# Calculated outward shift of the neighbours and maximum shift of a host atom of point defects in crystals that contain nitrogen

The table below lists 8 point defects in crystals that contain nitrogen with their outward shift of the neighbours and maximum shift of a host atom, all calculated with r2SCAN in the unnamed plane-wave code.

| crystal | crystal structure | defect | mean outward shift of neighbours (Å) | max. shift of a host atom (Å) |
|---|---|---|---|---|
| MoN | P6_3mc | N vacancy (site 2 of 2), cell of 31 atoms | 0.010 | 0.07 |
| YInN2 | P4/mmm | Y-on-In antisite, cell of 32 atoms | 0.013 | 0.03 |
| WMoN2 | P3m1 | Mo-on-W antisite, cell of 36 atoms | 0.014 | 0.03 |
| NbN | WC type | N vacancy, cell of 35 atoms | 0.015 | 0.02 |
| Hf3InN4 | Pm-3m | In-on-Hf antisite, cell of 64 atoms | 0.022 | 0.10 |
| ZrHfTiN3 | Imm2 | Hf vacancy, cell of 29 atoms | 0.102 | 0.18 |
| Sc8Al2GaInN12 | P-1 | Sc vacancy (site 1 of 4), cell of 23 atoms | 0.112 | 0.15 |
| Ta5NbN6 | Cm | Ta vacancy (site 4 of 4), cell of 23 atoms | 0.117 | 0.18 |

For the outward shift of the neighbours, the range runs from 0.010 Å for the N vacancy in MoN up to 0.117 Å for the Ta vacancy in Ta5NbN6. On the whole, the maximum shift of a host atom goes up with the outward shift of the neighbours: where the outward shift of the neighbours is larger, the maximum shift of a host atom is mostly larger too. The trend does not hold for the N vacancy in NbN and the N vacancy in MoN. The outward shift of the neighbours is 0.015 Å for the N vacancy in NbN and 0.010 Å for the N vacancy in MoN, while the maximum shift of a host atom is 0.02 Å for the N vacancy in NbN, which is smaller than the 0.07 Å of the N vacancy in MoN.